# Calculated mean nearest-neighbour distance and density for crystals of space group P4/mmm

For 8 crystals of space group P4/mmm, mean nearest-neighbour distance and density were calculated with SevenNet-0 in SevenNet. The table sums up what came out. Keep in mind that the mean atomic mass is taken from the formula rather than calculated.

```
crystal,mean atomic mass (u),mean nearest-neighbour distance (Å),density (g/cm³)
TiIn,81,3.00,7.0
Ta2Ru9W,121,2.71,13.5
Ba2LaNbO6,60,2.30,5.9
BaNb2SnO6,54,2.23,6.4
NbInPb2O6,72,2.19,8.3
ScNbSn2O6,47,2.16,5.7
Fe2Co2N,49,2.01,7.9
ZrSiGe2O6,36,2.00,4.9
```

Sorting by mean atomic mass mostly sorts by density as well: crystals with a higher mean atomic mass generally show a higher density. The trend breaks for Ba2LaNbO6 and Fe2Co2N. With 60 u against 49 u, the mean atomic mass of Ba2LaNbO6 is higher, while its density of 5.9 g/cm³ is lower than the 7.9 g/cm³ of Fe2Co2N. Ba2LaNbO6 has the heavier atoms, yet it is the less dense of the two. The reason is that its atoms take up more room, 17.0 Å³ per atom against 10.3 Å³ for Fe2Co2N. For density, the mean is 6.2 g/cm³ across the 5 crystals that contain oxygen and 9.5 g/cm³ across the others.